The following table holds maximum gap near the Fermi level, distance to the site's neighbours and change in volume per atom of 16 point defects in crystals that contain sulfur, as computed with PBE+D3(BJ) in VASP 6.6.1.

| crystal | crystal structure | defect | max. gap near the Fermi level (eV) | mean distance to neighbours (Å) | change in volume (%) |
|---|---|---|---|---|---|
| Be3CS | P3m1 | 25% Cl, −1.2% biaxial strain in the (0001) plane | 0.50 | 2.17 | 12.6 |
| Sn2SeS3 | P3m1 | 5.56% I | 0.37 | 3.04 | 2.8 |
| SnS2 | P6_3mc | Br-doped, cell of 24 atoms | 1.03 | 2.86 | 2.3 |
| AlPS4 | P-42c | Sn-doped, cell of 24 atoms | 1.18 | 2.59 | 2.2 |
| WMoS4 | P-3m1 | In-doped, cell of 48 atoms | 0.27 | 2.53 | 1.7 |
| PtSnS4 | P2/m | 12.5% As, −2.25% biaxial strain in the (001) plane | 0.23 | 2.65 | 1.6 |
| Mo3SeS5 | Cm | 20% Cl | 0.46 | 2.54 | 1.5 |
| MoSeS | P-3m1 | Sb-doped, cell of 24 atoms | 0.39 | 2.76 | 0.7 |
| SbSI | Pnma | Pb-doped, cell of 24 atoms | 1.48 | 2.90 | 0.4 |
| BiSbTe2S | R3m | 14.3% Pb | 0.55 | 2.87 | 0.2 |
| WSeS | R3m | Cl-doped, cell of 36 atoms | 0.77 | 2.50 | 0.0 |
| MoS2 | R3m | Ta-doped, cell of 36 atoms | 0.71 | 2.44 | -0.1 |
| Sb2S3 | R-3m | As-doped, +1.5% biaxial strain in the (0001) plane, cell of 35 atoms | 0.27 | 2.86 | -0.5 |
| WS2 | P6_3/mmc | P-doped, cell of 24 atoms | 0.61 | 2.42 | -0.8 |
| GaInSeS | P-6m2 | Hg-doped, cell of 32 atoms | 0.44 | 2.71 | -1.3 |
| HfS2 | CdI2 type | P-doped, cell of 27 atoms | 0.52 | 2.56 | -1.6 |

We find no clear link between the distance to the site's neighbours and the maximum gap near the Fermi level for these crystals. A close match in distance to the site's neighbours (2.59 Å for Sn-doped AlPS4, 2.56 Å for P-doped HfS2) goes with a clear difference in maximum gap near the Fermi level (1.18 eV against 0.52 eV).